# Shear modulus, volume per atom and bulk modulus of crystals that contain selenium

I used VASP 6.6.1 with HSE06+D3 to calculate the shear modulus, volume per atom and bulk modulus of 6 crystals that contain selenium, and the table lists the results.

| crystal | structure | shear modulus (GPa) | volume per atom (Å³) | bulk modulus (GPa) |
|---|---|---|---|---|
| Al2TeSe | P3m1 | 13.4 | 28.393 | 21.17 |
| Zr2Se3S | P-3m1 | 19.3 | 25.312 | 27.33 |
| ZrSe2 | CdI2 type | 19.2 | 25.889 | 26.88 |
| Zr2SeS3 | P-3m1 | 20.0 | 23.950 | 29.07 |
| ScSiSe3 | P-31m | 15.0 | 24.896 | 24.44 |
| ZrSeS | P2/m | 19.5 | 24.641 | 28.33 |

Crystals with a larger volume per atom mostly have a lower bulk modulus. Compared with ScSiSe3, Zr2Se3S has a larger volume per atom, 25.312 Å³ against 24.896 Å³. Its bulk modulus, however, is higher: 27.33 GPa for Zr2Se3S and 24.44 GPa for ScSiSe3. Among these crystals, the volume per atom reaches its maximum of 28.393 Å³ for Al2TeSe and its minimum of 23.950 Å³ for Zr2SeS3.